**Survey of volume per atom and lattice parameter c across crystals of space group Pnnm**

Calculations with LDA in CP2K 2026.2 give the volume per atom and lattice parameter c of 13 crystals of space group Pnnm. The table collects the results. With LDA, calculated volumes are usually a little smaller than measured ones, and densities a little higher.

```
crystal	volume per atom (Å³)	c (Å)
CaBr2	30.3	4.247
InSe	24.7	4.102
CaCl2	25.8	4.095
InS	22.4	3.919
CdCl2	23.5	3.873
NiSb2	20.3	3.805
AlSe	25.3	3.767
CuSe2	18.6	3.705
FeSe2	15.7	3.528
FeSb2	19.2	3.124
FeB4	6.9	2.963
GaHO2	7.6	2.954
MnO2	8.8	2.803
```

The lattice parameter c spans a range from 2.803 Å for MnO2 to 4.247 Å for CaBr2. A trend is visible. Crystals with a larger volume per atom mostly show a larger lattice parameter c. Not every pair follows this. AlSe has a volume per atom of 25.3 Å³, and InS one of 22.4 Å³. The lattice parameter c of AlSe is smaller, however, at 3.767 Å compared with 3.919 Å. The mean lattice parameter c is 3.205 Å among the 3 crystals that contain iron. It is 3.727 Å among all other entries.